Results for films that contain platinum: work function, density of states near the Fermi level and surface energy

Listed below are 13 films that contain platinum together with their work function, density of states near the Fermi level and surface energy. Each value is the result of a PBEsol calculation performed in Quantum ESPRESSO 7.5.

| crystal | crystal structure | film | work function (eV) | DOS within 0.2 eV of the Fermi level (states/eV per atom) | surface energy (J/m²) |
|---|---|---|---|---|---|
| PtSb2(11-20) | P-3m1 | 3.9 Å | 4.65 | 0.346 | 0.69 |
| AlPt(110) | CsCl type | 17.3 Å | 4.82 | 0.363 | 1.18 |
| Al2NiCuPt(11-20) | P3m1 | 4.1 Å | 4.65 | 0.496 | 1.64 |
| AlIn3Pt2(010) | Cmmm | 6.3 Å | 4.53 | 0.500 | 1.26 |
| CuPtSn2(010) | Pnnm | 7.0 Å | 4.20 | 0.517 | 1.07 |
| InPt4Sb(010) | C2/m | 5.9 Å | 4.87 | 0.626 | 1.55 |
| PdPt3Mo2(110) | Pmm2 | 9.0 Å | 5.27 | 0.696 | 2.27 |
| PdPtW(100) | Imm2 | 6.9 Å | 4.94 | 0.779 | 2.87 |
| Fe2CoPt(110) | Pmmm | 6.3 Å | 5.04 | 0.813 | 2.21 |
| AuPt(11-20) | R-3m | 5.6 Å | 5.37 | 1.010 | 1.87 |
| VPt3(100) | I4/mmm | 5.8 Å | 5.10 | 1.138 | 2.69 |
| PtRu(100) | Pmn2_1 | 8.2 Å | 5.04 | 1.455 | 2.90 |
| Zr4ZnPt(100) | C2/m | 5.4 Å | 3.76 | 1.465 | 2.16 |

As a rule, the crystals whose density of states near the Fermi level is higher are also those whose surface energy is higher. The tendency is not without exceptions. The tendency does not hold for Zr4ZnPt(100) and PdPtW(100): with 1.465 states/eV per atom the density of states near the Fermi level of Zr4ZnPt(100) is higher than the 0.779 states/eV per atom of PdPtW(100), while the surface energy of Zr4ZnPt(100), 2.16 J/m², is lower than that of PdPtW(100), 2.87 J/m². Another exception is found for AuPt(11-20) and PdPt3Mo2(110). Although AuPt(11-20) has the higher density of states near the Fermi level, at 1.010 states/eV per atom against 0.696 states/eV per atom, its surface energy of 1.87 J/m² is lower than the 2.27 J/m² obtained for PdPt3Mo2(110).